**Films with (010) faces: band gap, surface energy and mean nearest-neighbour distance**

We start from a table of 8 films with (010) faces. The columns give the band gap, surface energy and mean nearest-neighbour distance, which were obtained from r2SCAN calculations run in VASP.

```
crystal          crystal structure    film  band gap (eV)  surface energy (J/m²)  mean nearest-neighbour distance (Å)
Zr2HfTiO8(010)                Cmmm  10.3 Å           1.89                  1.136                               1.9882
Al2InBi2As(010)                 Cm   8.9 Å           0.98                  0.439                               2.5842
Al4GaSb4As(010)                 Cm   8.7 Å           1.09                  0.646                               2.5687
WMoSi3Ge(010)                 Amm2   6.8 Å           0.00                  2.199                               2.5381
OsP2(010)                     Pnnm  11.8 Å           0.75                  1.996                               2.2510
ScAlN2(010)                     Cm  15.2 Å           2.94                  1.798                               1.9128
HfO2(010)                   Pca2_1  10.0 Å           4.09                  2.148                               2.0463
Ca2Ge(010)                    Pnma   4.8 Å           0.00                  0.636                               2.8765
```

The largest mean nearest-neighbour distance in the table belongs to Ca2Ge(010) (2.8765 Å). The smallest belongs to ScAlN2(010) (1.9128 Å). As a rule, a larger mean nearest-neighbour distance tends to come with a smaller band gap in this table, though not in every case. A departure from this is found for Al2InBi2As(010) and WMoSi3Ge(010). Although the mean nearest-neighbour distance of Al2InBi2As(010) is larger (2.5842 Å versus 2.5381 Å), its band gap is larger (0.98 eV versus 0.00 eV).